The table lists outward shift of the neighbours and defect formation energy for 19 point defects in crystals that contain nickel, calculated at the SevenNet-l3i5 level with SevenNet.

```
crystal	crystal structure	defect	mean outward shift of neighbours (Å)	defect formation energy (eV)
NiMoP2	P-3m1	P-on-Mo antisite, +0.8% biaxial strain in the (0001) plane, cell of 36 atoms	-0.07	1.302
Al5Co4Ni	P4/m	Al vacancy (8-fold site), cell of 29 atoms	-0.03	3.095
MnNi9Pt2	Cmmm	Pt vacancy, cell of 23 atoms	-0.05	1.754
Al10Ni3Rh2	P4/mmm	Ni-on-Rh antisite, cell of 30 atoms	-0.02	1.008
Fe2Ni3Pt3	P-4m2	Ni-on-Fe antisite (next to 4 Ni and 8 Pt), −2% biaxial strain in the (001) plane, cell of 32 atoms	0.00	0.550
NiPd	WC type	Ni vacancy, cell of 35 atoms	0.00	0.879
NiAs	NiAs type	Ni vacancy, cell of 31 atoms	-0.03	0.691
TiNi4Mo	F-43m	Mo-on-Ti antisite, cell of 24 atoms	-0.01	0.923
CoNiPdSi6	P3m1	Pd-on-Co antisite, cell of 36 atoms	0.14	1.289
Al2NiRu	Heusler	Al-on-Ru antisite, cell of 32 atoms	0.09	1.433
NiTe2	Pa-3	Ni-on-Te antisite, cell of 24 atoms	0.00	2.062
Al5Ni2	P6_3/mmc	Al-on-Ni antisite (12-fold site), cell of 28 atoms	0.05	2.609
NiSi2	fluorite	Ni vacancy, cell of 23 atoms	-0.07	1.444
Ni6SiGe	P4/mmm	Si vacancy, cell of 31 atoms	0.00	2.966
Ni5Pt3Si8	Cm	Si-on-Ni antisite (site 2 of 4), cell of 32 atoms	0.07	1.882
NiS	R3m	Ni-on-S antisite, cell of 30 atoms	-0.13	0.669
MnFeNi6	Fm-3m	Ni-on-Fe antisite, cell of 32 atoms	0.00	0.241
CeGaNi2As	I4mm	Ce vacancy, cell of 24 atoms	0.01	3.201
NiPdSi2	Pmn2_1	Si vacancy (site 1 of 2), cell of 31 atoms	-0.02	0.945
```

In this set, defect formation energies and outward shifts of the neighbours vary without any clear connection. The defect formation energy barely separates the P-on-Mo antisite in NiMoP2 (1.302 eV) from the Pd-on-Co antisite in CoNiPdSi6 (1.289 eV). The outward shift of the neighbours does: -0.07 Å against 0.14 Å.

Each defect is neutral, and atoms that are added or removed are exchanged with the pure elements.